Data set: crystals that contain oxygen and their band gaps

This exercise uses calculated data for 7 crystals that contain oxygen. The table gives band gaps, obtained with optB88-vdW in SIESTA. The crystal structures were relaxed beforehand with r2SCAN. The calculations do not produce the mean atomic mass. That value is fixed by the composition of each crystal.

```
crystal,structure,band gap (eV),mean atomic mass (u)
LaZnSbO,P4/nmm,0.000,85.51
AlGaIn2S5O,Cm,0.487,50.26
BaLaCuBO5,P4bm,0.000,47.84
HfTi2MoO8,Cmmm,0.000,41.51
SiGeSn2O8,I-4,1.569,38.84
BaCaTi2O6,Fm-3m,1.834,36.91
GeO2,P1,3.691,34.88
```

The band gap and the mean atomic mass are roughly opposed here. A larger band gap generally comes with a lower mean atomic mass. An exception to the trend: AlGaIn2S5O has a larger band gap than HfTi2MoO8 (0.487 eV against 0.000 eV), but a higher mean atomic mass (50.26 u against 41.51 u).